This section reports the volume per atom and density of 12 crystals of two elements. The values were calculated with VASP 6.6.1, using PBE. Mean atomic masses were derived from the formulas and are not outputs of the calculations.

```
crystal  structure  mean atomic mass (u)  volume per atom (Å³)  density (g/cm³)
Be2S3       I4/mmm                    23                  15.0              2.5
Ti2W        P4/nmm                    93                  17.4              8.9
SnP           I4mm                    75                  22.7              5.5
HfO3        I4/mmm                    57                   9.0             10.4
Ta3As5      P4/mmm                   115                  16.9             11.2
WTe         P4/nmm                   156                  28.1              9.2
Si3C        P6/mmm                    24                  12.6              3.2
Fe3Co       P6/mmm                    57                  11.8              8.0
TaI           R-3m                   154                  23.6             10.8
ReBr2     fluorite                   115                  20.9              9.2
Ga2Cl       I4/mmm                    58                  28.8              3.4
TaH4         I-4m2                    37                   6.9              8.9
```

When the crystals are compared in pairs, the one with the higher mean atomic mass usually also has the higher density. Compare Ti2W and HfO3: the mean atomic mass is higher for Ti2W (93 u against 57 u), whereas the density of Ti2W is lower (8.9 g/cm³ against 10.4 g/cm³). This does not follow the tendency. Heavier atoms are found in Ti2W than in HfO3, yet Ti2W has the lower density. The cause is the volume per atom, which is 17.4 Å³ for Ti2W and 9.0 Å³ for HfO3.